# Formation energy, mean nearest-neighbour distance and density across crystals of three elements

I ran PBE+D3(BJ) calculations in VASP 6.6.1 for 10 crystals of three elements, and the table collects their formation energy, mean nearest-neighbour distance and density.

<table>
<tr><th>crystal</th><th>structure</th><th>formation energy (eV/atom)</th><th>mean nearest-neighbour distance (Å)</th><th>density (g/cm³)</th></tr>
<tr><td>Bi2Te2Se</td><td>C2/m</td><td>−0.2089</td><td>2.9068</td><td>8.130</td></tr>
<tr><td>Mo3SnTe8</td><td>Pm</td><td>−0.1272</td><td>2.7728</td><td>7.796</td></tr>
<tr><td>HfPtS4</td><td>C2/m</td><td>−0.9809</td><td>2.4406</td><td>6.921</td></tr>
<tr><td>Ga4SnTe7</td><td>P-3m1</td><td>−0.2002</td><td>2.8425</td><td>6.681</td></tr>
<tr><td>ZrTiBr2</td><td>P3m1</td><td>−0.9876</td><td>2.6827</td><td>5.534</td></tr>
<tr><td>In4Se3S</td><td>Cm</td><td>−0.5014</td><td>2.6153</td><td>5.296</td></tr>
<tr><td>Sn2SeS3</td><td>P2_1/m</td><td>−0.4843</td><td>2.6067</td><td>4.900</td></tr>
<tr><td>MgSeO</td><td>R3</td><td>−1.4323</td><td>1.9852</td><td>4.514</td></tr>
<tr><td>AlB2N3</td><td>P-6m2</td><td>−0.5266</td><td>1.5919</td><td>2.343</td></tr>
<tr><td>LiNO3</td><td>R3m</td><td>−0.9367</td><td>1.4121</td><td>2.029</td></tr>
</table>

Of all entries, Bi2Te2Se has the highest density, at 8.130 g/cm³, and LiNO3 has the lowest, at 2.029 g/cm³. Where the mean nearest-neighbour distance is larger, the density is usually higher too. One case against the trend: for ZrTiBr2 the mean nearest-neighbour distance is 2.6827 Å and the density is 5.534 g/cm³, for HfPtS4 the mean nearest-neighbour distance is 2.4406 Å and the density is 6.921 g/cm³. The larger mean nearest-neighbour distance here comes with the lower density.